For 8 crystals that contain tellurium, the minimum optical phonon frequency, density, minimum direct gap and maximum zone-centre phonon frequency without LO shift were computed with LDA using VASP 6.6.1, and the results are collected in the following table.

| crystal | structure | min. optical phonon at Γ (cm⁻¹) | density (g/cm³) | minimum direct gap (eV) | max. phonon at Γ, no LO shift (cm⁻¹) |
|---|---|---|---|---|---|
| In2CdTe4 | I-4 | 46 | 6.1 | 0.74 | 178.90 |
| Zn4TeSe2S | Amm2 | 47 | 5.4 | 0.56 | 293.57 |
| Mg4Te3Se | P3m1 | 30 | 3.8 | 1.92 | 308.59 |
| SnPbTe2 | R-3m | 36 | 7.7 | 0.18 | 110.90 |
| Zn2TeSe | P3m1 | 42 | 5.7 | 0.45 | 220.92 |
| Cd3Te2Se | P3m1 | 28 | 6.0 | 0.18 | 187.27 |
| Ga2TeSe | R3m | 52 | 5.5 | 0.25 | 294.16 |
| CdPbTe2 | P3m1 | 15 | 6.2 | 1.28 | 151.39 |

When the crystals are compared in pairs, the one with the higher maximum zone-centre phonon frequency without LO shift usually has the lower density. This does not hold for Ga2TeSe compared with Zn4TeSe2S. With a higher maximum zone-centre phonon frequency without LO shift, 294.16 cm⁻¹ versus 293.57 cm⁻¹, Ga2TeSe nonetheless has a higher density, 5.5 g/cm³ versus 5.4 g/cm³. Of the crystals listed, SnPbTe2 has the highest density, 7.7 g/cm³, and Mg4Te3Se has the lowest density, 3.8 g/cm³. A slight underestimate of the volume is usual for LDA, and the densities are correspondingly slightly too high.